## Calculated density, volume per atom and minimum direct gap for crystals of four elements

The density, volume per atom and minimum direct gap given below were computed for 12 crystals of four elements at the PBEsol level, with CP2K 2026.2 used for all runs.

<table>
<tr><th>crystal</th><th>structure</th><th>density (g/cm³)</th><th>volume per atom (Å³)</th><th>minimum direct gap (eV)</th></tr>
<tr><td>Sr2TaGaO6</td><td>I4/m</td><td>7.060</td><td>12.3</td><td>4.2</td></tr>
<tr><td>LaGa2BiO6</td><td>P4/mmm</td><td>8.233</td><td>11.8</td><td>2.6</td></tr>
<tr><td>HfTiPb2O6</td><td>I4mm</td><td>9.312</td><td>13.1</td><td>2.4</td></tr>
<tr><td>ScAl2BiO6</td><td>P4/mmm</td><td>6.595</td><td>10.2</td><td>2.4</td></tr>
<tr><td>Sr2ZrTiO6</td><td>P4mm</td><td>5.156</td><td>13.2</td><td>2.3</td></tr>
<tr><td>Si5GeSnC5</td><td>R3</td><td>4.217</td><td>12.9</td><td>2.2</td></tr>
<tr><td>Sc2AlGaS6</td><td>R3</td><td>3.270</td><td>19.2</td><td>1.9</td></tr>
<tr><td>ScGaAsP</td><td>R3m</td><td>3.739</td><td>24.5</td><td>1.1</td></tr>
<tr><td>K2NaGaAs2</td><td>Ibam</td><td>3.255</td><td>27.3</td><td>0.9</td></tr>
<tr><td>Y2Ti2S2O5</td><td>I4/mmm</td><td>4.321</td><td>14.6</td><td>0.6</td></tr>
<tr><td>TiCdCu2Te4</td><td>I-42m</td><td>5.762</td><td>28.7</td><td>0.4</td></tr>
<tr><td>Al6SbAs3P2</td><td>P3m1</td><td>3.350</td><td>23.6</td><td>0.3</td></tr>
</table>

The smallest minimum direct gap is obtained for Al6SbAs3P2 (0.3 eV) and the largest minimum direct gap for Sr2TaGaO6 (4.2 eV). A larger minimum direct gap mostly goes together with a smaller volume per atom in this table. Exceptions exist, such as Sr2TaGaO6 compared with ScAl2BiO6. The minimum direct gap of Sr2TaGaO6 (4.2 eV) is larger than that of ScAl2BiO6 (2.4 eV), but its volume per atom (12.3 Å³) is larger than 10.2 Å³.